Films that contain cobalt, with calculated work function and density of states near the Fermi level

The table below lists the work function and density of states near the Fermi level of 9 films that contain cobalt, all calculated with r2SCAN in VASP. The crystal structures used here had previously been relaxed with PBEsol.

\begin{tabular}{lrrrr}
\hline
crystal & crystal structure & film & work function (eV) & DOS within 0.2 eV of the Fermi level (states/eV per atom) \\
\hline
MnCoB4(110) & Pmm2 & 9.4 Å & 5.20 & 0.35 \\
Co3Pt(111) & Cu3Au type & 6.2 Å & 5.02 & 0.98 \\
Al5CoNi4(110) & P4/mmm & 8.0 Å & 4.81 & 0.53 \\
Hf3Co2Ge3(001) & Cmcm & 6.6 Å & 4.59 & 0.91 \\
CoNiO2(11-20) & R-3m & 8.3 Å & 4.50 & 0.41 \\
Nb2CoCuSn2(11-20) & P3m1 & 6.5 Å & 4.49 & 0.76 \\
Al5CoNi(010) & Cm & 4.2 Å & 4.33 & 0.68 \\
CoWP(001) & Pnma & 6.7 Å & 4.26 & 0.60 \\
ScCoSi(010) & Pnma & 5.9 Å & 4.07 & 0.58 \\
\hline
\end{tabular}

- The highest density of states near the Fermi level in the table belongs to Co3Pt(111) (0.98 states/eV per atom), and the lowest to MnCoB4(110) (0.35 states/eV per atom).
- The work functions and densities of states near the Fermi level listed here do not follow each other in any evident way.
- For CoNiO2(11-20) the work function is 4.50 eV and the density of states near the Fermi level 0.41 states/eV per atom. For Nb2CoCuSn2(11-20) the values are 4.49 eV and 0.76 states/eV per atom, so only the density of states near the Fermi level differs appreciably.